# Table of ionisation energy, minimum direct gap and electron affinity for films that contain indium

The table lists the ionisation energy, minimum direct gap and electron affinity of 13 films that contain indium, calculated with PBEsol in GPAW. The crystal structures were relaxed beforehand with PBE.

| crystal | crystal structure | film | ionisation energy (eV) | minimum direct gap (eV) | electron affinity (eV) |
|---|---|---|---|---|---|
| GaIn2SbAs2(010) | Imm2 | 19.6 Å | 4.6 | 0.20 | 4.395 |
| GaInSb2(11-20) | R3m | 9.1 Å | 4.6 | 0.76 | 4.028 |
| AlIn2As3(010) | Cc | 6.4 Å | 5.0 | 0.77 | 4.567 |
| Ga2InAsP2(100) | Imm2 | 4.0 Å | 5.4 | 1.81 | 3.673 |
| AlGaIn2P4(11-20) | P3m1 | 4.0 Å | 5.7 | 2.14 | 3.634 |
| In2SbP(110) | – | 9 Å, P at the surface | 4.9 | 0.45 | 4.465 |
| GaInP2(11-20) | P3m1 | 4.0 Å | 5.7 | 1.96 | 3.829 |
| CuInS2(110) | I-42d | 9.9 Å | 5.0 | 0.57 | 4.421 |
| AlInP2(11-20) | R3m | 10.1 Å | 5.5 | 1.38 | 4.401 |
| GaIn2Sb2As(010) | Cm | 9.0 Å | 4.6 | 0.85 | 3.789 |
| LiInO2(001) | I4_1/amd | 9.5 Å | 5.3 | 1.47 | 4.348 |
| SrIn2SbP(11-20) | P6_3mc | 4.4 Å | 3.8 | 0.53 | 3.258 |
| AgInTe2(110) | I-42d | 7.0 Å | 5.3 | 1.23 | 4.227 |

Crystals with a larger minimum direct gap tend to have a higher ionisation energy. The tendency does not hold for GaIn2Sb2As(010) and CuInS2(110). The minimum direct gap of GaIn2Sb2As(010), 0.85 eV, is larger than that of CuInS2(110), 0.57 eV, but its ionisation energy, 4.6 eV, is lower than the 5.0 eV of CuInS2(110).

A further case is given by GaInSb2(11-20), whose minimum direct gap is 0.76 eV and thus larger than that of In2SbP(110) (0.45 eV). Its ionisation energy, however, is lower: 4.6 eV for GaInSb2(11-20) against 4.9 eV for In2SbP(110). Among the 5 crystals that contain antimony, the ionisation energy averages 4.5 eV, and among the others it averages 5.4 eV.